For 8 point defects in crystals that contain arsenic, the distance to the site's neighbours and change in volume per atom listed here come from calculations with PBE, carried out in VASP.

| crystal | crystal structure | defect | mean distance to neighbours (Å) | change in volume (%) |
|---|---|---|---|---|
| Ga3As2P | P3m1 | Zn-doped, cell of 24 atoms | 2.430 | -0.4 |
| AlGa3Bi2As2 | Pm | 8.33% Si | 2.593 | 0.3 |
| VBi2AsO8 | I-4 | Cd-doped, cell of 24 atoms | 2.463 | -2.4 |
| AlIn2Sb2As | Imm2 | 10% Se, −4.5% biaxial strain in the (001) plane | 2.762 | 0.5 |
| AlGa2InAs4 | R3m | N-doped, cell of 32 atoms | 2.138 | -3.6 |
| Al4GaAsP4 | Cm | S-doped, cell of 30 atoms | 2.449 | -0.5 |
| LaIr2As2 | P4/nmm | Sb-doped, cell of 30 atoms | 2.711 | 2.0 |
| Al2GaSb2As | P3m1 | Se-doped, cell of 24 atoms | 2.630 | -0.4 |

The distance to the site's neighbours spans a range from 2.138 Å for N-doped AlGa2InAs4 up to 2.762 Å for AlIn2Sb2As with 10% Se. As a rule, crystals with a larger distance to the site's neighbours here also have a larger change in volume per atom, though the pattern is not without exceptions.

The comparison between Cd-doped VBi2AsO8 and Zn-doped Ga3As2P breaks the pattern. The distance to the site's neighbours is 2.463 Å for Cd-doped VBi2AsO8 and 2.430 Å for Zn-doped Ga3As2P, but the change in volume per atom of Cd-doped VBi2AsO8, -2.4 %, is smaller than the -0.4 % found for Zn-doped Ga3As2P. Averaged over the 5 crystals that contain gallium, the distance to the site's neighbours comes to 2.448 Å. The remaining crystals average 2.645 Å.